### Calculated volume per atom and density of crystals of space group Pm

The entries in the table are the volume per atom and density of 9 crystals of space group Pm, computed with r2SCAN in VASP 6.6.1. Unlike the other columns, the mean atomic mass needs no calculation. It is fixed by the formula alone.

```
crystal      volume per atom (Å³)  mean atomic mass (u)  density (g/cm³)
Hf2Te3Se                     31.2                   136            7.264
Bi5Sb3Se12                   29.4                   118            6.648
Zn3MoN4                      12.4                    44            5.808
Si2Ge3SnPbC                  22.7                    76            5.599
In8Sb3As2P3                  29.8                    95            5.309
TiNb2MoS8                    19.1                    49            4.246
Si5Ge7                       21.6                    54            4.158
Si4GeSnC2                    16.4                    41            4.141
CsRbGe2Br6                   37.5                    84            3.729
```

On the whole, the mean atomic mass is higher where the volume per atom is larger. An exception is found in CsRbGe2Br6 and Bi5Sb3Se12, where the crystal with the larger volume per atom, CsRbGe2Br6 (37.5 Å³ against 29.4 Å³), has the lower mean atomic mass, 84 u against 118 u. Of the crystals listed, CsRbGe2Br6 has the largest volume per atom, 37.5 Å³, and Zn3MoN4 the smallest, 12.4 Å³.